This table gives the distance to the site's neighbours, substitution energy and change in volume per atom of 10 germanium-doped crystals. The values come from r2SCAN calculations run in the unnamed plane-wave code.

| crystal | crystal structure | defect | mean distance to neighbours (Å) | substitution energy (eV) | change in volume (%) |
|---|---|---|---|---|---|
| Ba3Nb2O8 | R-3m | Ge-doped, cell of 26 atoms | 1.7604 | 6.13 | −1.59 |
| Al2CuO4 | spinel | Ge-doped, cell of 28 atoms | 1.9065 | 3.40 | 2.09 |
| MgAl2O4 | spinel | Ge-doped, cell of 56 atoms | 2.0664 | 6.59 | 1.45 |
| Al4GaP5 | Imm2 | Ge-doped, cell of 30 atoms | 2.4013 | 2.44 | 0.09 |
| Al4SbP3 | Cm | Ge-doped, cell of 32 atoms | 2.4304 | 2.14 | 0.76 |
| Ga2SbAs | R3m | Ge-doped, cell of 28 atoms | 2.4558 | 0.97 | −0.22 |
| GaAs | Pa-3 | Ge-doped, cell of 32 atoms | 2.4625 | 1.08 | −0.32 |
| PbTiO3 | P4mm | Ge-doped, cell of 40 atoms | 2.5704 | 0.83 | 0.32 |
| Al7AgPt5Ru2 | Cm | Ge-doped, cell of 45 atoms | 2.8403 | 0.67 | 0.14 |
| HgTe | zinc blende | Ge-doped, cell of 32 atoms | 2.8836 | 1.08 | 0.57 |

The distance to the site's neighbours mostly falls as the substitution energy rises. Crystals with a higher substitution energy usually show a smaller distance to the site's neighbours. Against the trend, the distance to the site's neighbours of Ge-doped HgTe is larger than that of Ge-doped PbTiO3, at 2.8836 Å against 2.5704 Å. This holds although the substitution energy of Ge-doped HgTe is higher, at 1.08 eV against 0.83 eV. The highest substitution energy in the table belongs to Ge-doped MgAl2O4, at 6.59 eV. The lowest belongs to Ge-doped Al7AgPt5Ru2, at 0.67 eV. The mean substitution energy is 4.24 eV for the 4 crystals that contain oxygen. It is 1.40 eV for the remaining crystals.

The defects carry no charge. Atoms are exchanged with the pure elements in the energy calculation.